# The formation energy, band gap, density and lattice parameter a of crystals of space group Ia-3

For 11 crystals of space group Ia-3, we collect here the formation energy, band gap, density and lattice parameter a as calculated with PBE using VASP.

| crystal | formation energy (eV/atom) | band gap (eV) | density (g/cm³) | a (Å) |
|---|---|---|---|---|
| Mg3P2 | −0.6860 | 1.60 | 2.04 | 12.06 |
| Al2O3 | −2.9909 | 5.22 | 3.74 | 8.98 |
| In2S3 | −0.4974 | 0.52 | 4.55 | 12.39 |
| Zn3P2 | −0.1707 | 0.28 | 4.55 | 11.46 |
| Y2O3 | −3.6144 | 4.12 | 4.96 | 10.66 |
| Zn3As2 | −0.1149 | 0.00 | 5.42 | 11.93 |
| In2Se3 | −0.4440 | 0.00 | 5.57 | 13.05 |
| Ga2O3 | −1.8104 | 2.20 | 5.97 | 9.41 |
| Cd3As2 | −0.0825 | 0.00 | 6.01 | 12.92 |
| In2O3 | −1.5873 | 0.91 | 6.75 | 10.30 |
| Lu2O3 | −3.5383 | 3.52 | 9.21 | 10.47 |

The band gap and the formation energy tend to run counter to each other, with a larger band gap generally accompanied by a lower formation energy. Mg3P2 does not fit this tendency: its band gap is larger than that of In2O3 (1.60 eV against 0.91 eV), yet its formation energy is higher (−0.6860 eV/atom against −1.5873 eV/atom). The 5 crystals that contain oxygen have a mean formation energy of −2.7083 eV/atom, compared with −0.3326 eV/atom for the rest.